In the following table, 19 crystals of space group P2/m are compared by their mean nearest-neighbour distances, as calculated with PBEsol in VASP. The mean atomic mass is not a calculated result but follows directly from the chemical formula.

| crystal | mean atomic mass (u) | mean nearest-neighbour distance (Å) |
|---|---|---|
| SrCaMg4Bi4 | 106.08 | 2.9979 |
| BaCaGa2Bi2 | 122.47 | 2.8759 |
| Au2PdPt | 173.86 | 2.8111 |
| Ta3Mo | 159.70 | 2.7727 |
| SrCaBrN | 55.40 | 2.6566 |
| W2Si3Ge | 87.43 | 2.5886 |
| Mn3Co2Ni4Pt3 | 91.89 | 2.5509 |
| La4TeSeO4 | 82.62 | 2.5379 |
| ScGaSeS2 | 51.55 | 2.4533 |
| Si3Ge | 39.22 | 2.3571 |
| Zr4SiN3 | 54.38 | 2.2853 |
| Nb4MnC2S4 | 52.62 | 2.2395 |
| Ta8NbWC10 | 92.22 | 2.2108 |
| ZrW2MoN4 | 76.36 | 2.1743 |
| HfTiO | 80.79 | 2.1702 |
| TiMo3N4 | 48.97 | 2.1388 |
| HfNbRu2O8 | 50.13 | 1.9891 |
| HfTiW2O8 | 60.17 | 1.9856 |
| Ti3WO8 | 37.95 | 1.9410 |

A higher mean atomic mass tends to go with a larger mean nearest-neighbour distance, although the relation is not strict. Compared with SrCaBrN, Ta8NbWC10 has a higher mean atomic mass (92.22 u versus 55.40 u) but a smaller mean nearest-neighbour distance (2.2108 Å versus 2.6566 Å), contrary to the general pattern. Among these crystals, SrCaMg4Bi4 shows the largest mean nearest-neighbour distance (2.9979 Å), while Ti3WO8 shows the smallest (1.9410 Å).